**Calculated effective hole mass and band gap of crystals of three elements**

The following table reports the effective hole mass and band gap of 18 crystals of three elements. All values were computed at the LDA level with SIESTA 5.4.2. These calculations were performed on structures relaxed earlier with r2SCAN+D3(BJ).

| crystal | hole mass (mₑ) | band gap (eV) |
|---|---|---|
| Hg2MoO4 (P2_1/c) | 0.80 | 1.82 |
| Pt2Sn3S10 (C2/m) | 1.16 | 1.22 |
| Hg4Se3S (P-1) | 0.69 | 1.00 |
| Si3GeS8 (I-42m) | 0.89 | 0.99 |
| Ga3Te2S (C2/m) | 0.43 | 0.91 |
| W3MoS8 (Imm2) | 0.69 | 0.90 |
| W4Te3Se5 (Cm) | 1.00 | 0.85 |
| Mo2TeSe3 (Imm2) | 1.13 | 0.74 |
| MgSn5O6 (Cm) | 0.85 | 0.72 |
| MoTeSe (R3m) | 1.10 | 0.68 |
| SnSeS (Cm) | 0.42 | 0.67 |
| CdSe4S (Pmn2_1) | 0.42 | 0.56 |
| Hf3Se5S (P31m) | 0.31 | 0.53 |
| Hf2Se3S (Pm) | 0.25 | 0.45 |
| In2SeS (R3m) | 0.15 | 0.41 |
| HgPbTe2 (R3m) | 0.40 | 0.41 |
| Bi4Te3S3 (R3m) | 0.33 | 0.36 |
| BiSbSe3 (C2/m) | 0.52 | 0.30 |

The effective hole mass ranges from 0.15 mₑ for In2SeS to 1.16 mₑ for Pt2Sn3S10. The band gap tends to be larger where the effective hole mass is larger, although the trend is not strict. An exception is MoTeSe: its effective hole mass (1.10 mₑ) is larger than that of Hg4Se3S (0.69 mₑ), yet its band gap (0.68 eV) is smaller than that of Hg4Se3S (1.00 eV). For the 4 crystals that contain molybdenum, the mean effective hole mass amounts to 0.93 mₑ. The remaining crystals average 0.56 mₑ.